Below are the maximum gap near the Fermi level and maximum shift of a host atom for 11 point defects in crystals that contain tellurium, calculated with r2SCAN+D3(BJ)-ATM as implemented in the unnamed code.

| crystal | crystal structure | defect | max. gap near the Fermi level (eV) | max. shift of a host atom (Å) |
|---|---|---|---|---|
| Mo4TeSe4S3 | Cm | Se-on-S antisite (site 3 of 3), cell of 24 atoms | 0.9 | 0.02 |
| CaTe | rock salt | Ca vacancy, cell of 31 atoms | 2.0 | 0.05 |
| MgTe | rock salt | Mg vacancy, cell of 53 atoms | 1.1 | 0.06 |
| W2Mo2TeSe7 | P3m1 | Se vacancy (site 5 of 7), cell of 35 atoms | 0.6 | 0.08 |
| Mg2Zn4Te5Se | P3m1 | Zn-on-Mg antisite (site 1 of 2), cell of 36 atoms | 1.3 | 0.17 |
| Ga2Ag2Te3S | C2 | S-on-Te antisite (site 1 of 2), cell of 32 atoms | 0.9 | 0.32 |
| CdHg2Te2Se | P3m1 | Cd vacancy, cell of 23 atoms | 0.3 | 0.33 |
| W2Mo2TeS7 | P3m1 | Mo vacancy (site 1 of 2), cell of 35 atoms | 0.4 | 0.34 |
| Zn3TeO6 | R3 | Te vacancy, cell of 39 atoms | 1.5 | 0.43 |
| Zn2Cd3Te3S2 | R3m | S vacancy (next to 3 Cd and 1 Zn), cell of 29 atoms | 0.7 | 0.72 |
| Zn5CdTeSe5 | Cm | Se interstitial, cell of 37 atoms | 1.5 | 1.04 |

The maximum shift of a host atom is largest for the Se interstitial in Zn5CdTeSe5, at 1.04 Å, and smallest for the Se-on-S antisite in Mo4TeSe4S3, at 0.02 Å. There is no obvious connection between the maximum gap near the Fermi level and the maximum shift of a host atom across these crystals. The mean maximum shift of a host atom is 0.70 Å over the 3 crystals that contain cadmium and 0.18 Å over the others.